Calculated values of longitudinal speed of sound and density for 8 crystals that contain zirconium are collected in the table. The calculations used MACE-MPA-0+D3(BJ) in MACE.

| crystal | structure | longitudinal speed of sound (km/s) | density (g/cm³) |
|---|---|---|---|
| Sr2ZrSnO6 | Amm2 | 6.337 | 5.68 |
| SrZrO3 | P4/mbm | 7.120 | 5.32 |
| BaSrZrTiO6 | F-43m | 7.183 | 5.62 |
| BaSrZrTiO6 | I-4 | 6.890 | 5.64 |
| NaLaZr2O6 | P4/mmm | 7.143 | 5.17 |
| Zr3Hf3Si2O16 | F222 | 7.037 | 7.28 |
| Mg4ZrTiO8 | C2/m | 8.169 | 3.80 |
| Ce3ZrO8 | C2/m | 6.451 | 6.91 |

On the whole, the crystals with a higher density are those with a lower longitudinal speed of sound, with some exceptions. Zr3Hf3Si2O16 runs against this: its density is higher than that of Sr2ZrSnO6 (7.28 g/cm³ against 5.68 g/cm³), yet its longitudinal speed of sound, 7.037 km/s, is higher than the 6.337 km/s of Sr2ZrSnO6. The density is highest for Zr3Hf3Si2O16 (7.28 g/cm³) and lowest for Mg4ZrTiO8 (3.80 g/cm³). A mean density of 5.02 g/cm³ belongs to the 3 crystals that contain titanium. For the remaining crystals it is 6.07 g/cm³.